## Calculated distance to the site's neighbours, change in volume per atom and substitution energy of boron-doped crystals

The distance to the site's neighbours, change in volume per atom and substitution energy of 9 boron-doped crystals are given below. These values come from calculations with rVV10 in the unnamed plane-wave code.

```
crystal    crystal structure                                                             defect  mean distance to neighbours (Å)  change in volume (%)  substitution energy (eV)
Sb2Te3                  R-3m                                          B-doped, cell of 35 atoms                            3.173                −0.406                     2.016
SnS2                  P6_3mc                                          B-doped, cell of 24 atoms                            2.745                −1.010                     2.316
SnSe2              CdI2 type                                          B-doped, cell of 27 atoms                            2.581                 0.397                     1.727
PtSe2              CdI2 type                                          B-doped, cell of 27 atoms                            2.400                −1.940                     2.644
InSe                   P-6m2                                          B-doped, cell of 32 atoms                            2.259                −1.259                     4.253
GeSn6C5                 P3m1                                          B-doped, cell of 36 atoms                            2.256                 0.317                    −0.949
Ge3Bi2Te6                 Cm                                          B-doped, cell of 33 atoms                            2.233                −0.746                     2.244
W2N3                P6_3/mmc                                          B-doped, cell of 40 atoms                            1.549                 0.274                    −3.734
C                   P6_3/mmc  B-doped, +3% biaxial strain in the (0001) plane, cell of 48 atoms                            1.535                 0.643                     0.301
```

Look at the column for the substitution energy. Its largest entry, 4.253 eV, is that of B-doped InSe. Its smallest entry, −3.734 eV, is that of B-doped W2N3. A tendency appears when we sort by the change in volume per atom. As the change in volume per atom becomes larger, the substitution energy mostly becomes lower. B-doped SnSe2 and B-doped W2N3 run against this tendency. Although B-doped SnSe2 has the larger change in volume per atom (0.397 %, compared with 0.274 % for B-doped W2N3), its substitution energy of 1.727 eV is higher than the −3.734 eV of B-doped W2N3. Of the crystals in the table, 3 contain selenium. Their average substitution energy is 2.875 eV. For the remaining crystals the average is 0.366 eV.